Calculated mean nearest-neighbour distance, ionisation energy and band gap of films with (001) faces that contain selenium

The table lists the calculated mean nearest-neighbour distance, ionisation energy and band gap of 8 films with (001) faces that contain selenium, obtained with PBEsol in GPAW.

```
crystal         crystal structure                    film  mean nearest-neighbour distance (Å)  ionisation energy (eV)  band gap (eV)
Sr2PbSe3(001)                   –  9 Å, Sr at the surface                                 3.04                   4.133          1.171
PdPtSe2S2(001)             P2_1/c                  11.2 Å                                 2.28                   5.107          0.241
KHgSe(001)                      –   7 Å, K at the surface                                 2.93                   3.307          0.965
PbSe(001)               rock salt                  18.5 Å                                 2.90                   4.444          0.630
SnSe(001)               rock salt                   8.9 Å                                 2.87                   4.074          0.168
PdSeS(001)                 P2_1/c                   5.8 Å                                 2.27                   5.258          0.585
Ge2PbSe3(001)                   –  9 Å, Ge at the surface                                 2.80                   5.298          0.600
Os3Te2Se4(001)                  –  9 Å, Te at the surface                                 2.42                   4.602          0.237
```

A larger mean nearest-neighbour distance tends to go with a larger band gap. SnSe(001) departs from this: its mean nearest-neighbour distance is larger than that of PdSeS(001) (2.87 Å against 2.27 Å), yet its band gap is smaller (0.168 eV against 0.585 eV).

Averaged over the 3 crystals that contain lead, the band gap is 0.800 eV, compared with 0.439 eV for the rest. Of the crystals listed, Sr2PbSe3(001) has the largest band gap (1.171 eV) and SnSe(001) the smallest band gap (0.168 eV).